Using VASP with PBE+D3(BJ), the net spin moment per atom and density of states near the Fermi level were calculated for 7 sheets that contain oxygen, and the results are gathered in the table.

| crystal | form | net moment per atom (μB) | DOS within 0.2 eV of the Fermi level (states/eV per atom) |
|---|---|---|---|
| Mn2FeO6 | single layer | 0.889 | 0.55 |
| CrNiO4 | single layer | 0.333 | 0.44 |
| CoO2 | 2 layers | 0.327 | 0.76 |
| CrCo3O8 | single layer | 0.266 | 0.75 |
| VBrClO | 3 layers | 0.250 | 0.35 |
| CoNiO4 | single layer | 0.167 | 0.43 |
| CoSO | 2 layers | 0.028 | 1.17 |

The highest density of states near the Fermi level in the table belongs to CoSO (1.17 states/eV per atom), and the lowest to VBrClO (0.35 states/eV per atom). We find no consistent pattern linking the net spin moment per atom to the density of states near the Fermi level in this table. Of the crystals in the table, 4 contain cobalt. Their mean density of states near the Fermi level is 0.78 states/eV per atom, against 0.45 states/eV per atom for the others.